**Computed work function and density of states near the Fermi level of films that contain arsenic**

For 14 films that contain arsenic, the table gives the work function and density of states near the Fermi level. These values come from calculations with PBEsol, carried out in Quantum ESPRESSO.

```
crystal             crystal structure                     film  work function (eV)  DOS within 0.2 eV of the Fermi level (states/eV per atom)
MnAsO3(11-20)                     R3m                   10.9 Å                5.43                                                        0.2
Li3As(111)                 Cu3Au type                   11.4 Å                3.83                                                        0.4
TaNbAsP(100)                     Imm2                    5.0 Å                4.71                                                        0.7
B4SbAs3(110)                        –  14 Å, Sb at the surface                4.43                                                        0.1
BaPtAs(001)                     P2_13                   10.1 Å                3.27                                                        0.4
BaPd2As2(100)                  I4/mmm                    8.9 Å                3.70                                                        0.4
LaNi2As2(100)                  P4/nmm                    6.3 Å                3.94                                                        0.6
SrNi2GeAs(101)                      –   8 Å, Ge at the surface                4.39                                                        0.4
In2AsP(11-20)                    R-3m                    5.9 Å                4.63                                                        0.8
Mn4AsP3(100)                        –  10 Å, As at the surface                4.72                                                        0.8
Sc5In5As4N6(11-20)                  –   8 Å, As at the surface                4.32                                                        0.4
MoAs(001)                        Pnma                    9.6 Å                4.66                                                        0.8
Al2SbAs(110)                        –   8 Å, As at the surface                4.90                                                        0.3
AlAs(001)                   rock salt                   13.1 Å                4.76                                                        0.4
```

If we set the density of states near the Fermi level against the work function, no clear pattern emerges for these crystals. Of all the crystals listed, MnAsO3(11-20) has the largest work function (5.43 eV) and BaPtAs(001) the smallest (3.27 eV).